Overview of density of states near the Fermi level, mean nearest-neighbour distance and surface energy in films that contain nickel

For 9 films that contain nickel, the density of states near the Fermi level, mean nearest-neighbour distance and surface energy were calculated with PBE in VASP. The results are given below.

```
crystal	crystal structure	film	DOS within 0.2 eV of the Fermi level (states/eV per atom)	mean nearest-neighbour distance (Å)	surface energy (J/m²)
InNiCu(11-20)	P3m1	6.3 Å	0.6	2.5854	1.05
FeNi2(110)	I4/mmm	7.1 Å	1.1	2.4615	2.27
Ga4Ni3(001)	C2/m	4.6 Å	0.7	2.3980	1.00
NiRu(10-10)	R-3m	6.1 Å	1.8	2.5048	2.48
NiIrSi2(110)	Pmc2_1	8.7 Å	0.4	2.3191	1.56
FeNi(100)	P4/nmm	3.7 Å	1.2	2.3595	2.32
MnFe2CoNi2(001)	P2/m	6.1 Å	0.8	2.4343	1.86
Al2Ni(010)	P2_1/m	7.0 Å	0.5	2.3876	1.11
Ni3Mo(100)	Pmmn	8.5 Å	1.0	2.4843	2.23
```

As a rule, the surface energy rises as the density of states near the Fermi level rises, although individual crystals deviate. One exception is Ga4Ni3(001) compared with NiIrSi2(110). Its density of states near the Fermi level of 0.7 states/eV per atom exceeds the 0.4 states/eV per atom of NiIrSi2(110), while its surface energy of 1.00 J/m² is lower than the 1.56 J/m² of NiIrSi2(110). The largest and smallest values of density of states near the Fermi level are found for NiRu(10-10) (1.8 states/eV per atom) and NiIrSi2(110) (0.4 states/eV per atom) respectively.